## Calculation of mean nearest-neighbour distance, density and formation energy for crystals that contain hydrogen

In the table, calculated values of the mean nearest-neighbour distance, density and formation energy are given for 9 crystals that contain hydrogen. The calculations were performed with SevenNet 0.13.0 at the SevenNet-0 level. The column for the mean atomic mass is given by the formula and does not depend on the calculations.

```
crystal                    mean atomic mass (u)  mean nearest-neighbour distance (Å)  density (g/cm³)  formation energy (eV/atom)
Ca2H3NO6 (P-62m)                             16                                1.331            2.644                       −1.62
GaH2F (P4/mmm)                               23                                1.769            3.291                       −0.65
BaCaFeH6 (F-43m)                             27                                1.854            3.703                       −0.51
Zn2PHS5 (P-1)                                36                                1.965            2.860                       −0.41
TlH2F (P4/mmm)                               56                                2.025            5.436                       −0.22
VHI (P6_3/mmc)                               60                                2.097            4.263                       −0.04
SbHF2 (P4/mmm)                               40                                2.169            3.194                       −1.39
BaLiH3 (cubic perovskite)                    29                                2.170            3.797                       −0.56
Ca2HN (P-3m1)                                24                                2.488            2.379                       −0.78
```

The highest formation energy in the table is found for VHI (−0.04 eV/atom), and the lowest for Ca2H3NO6 (−1.62 eV/atom). A higher density is, in most cases, accompanied by a higher formation energy. A departure from this tendency is seen for GaH2F and Zn2PHS5. Although the density of GaH2F (3.291 g/cm³) is higher than that of Zn2PHS5 (2.860 g/cm³), its formation energy is lower, at −0.65 eV/atom against −0.41 eV/atom.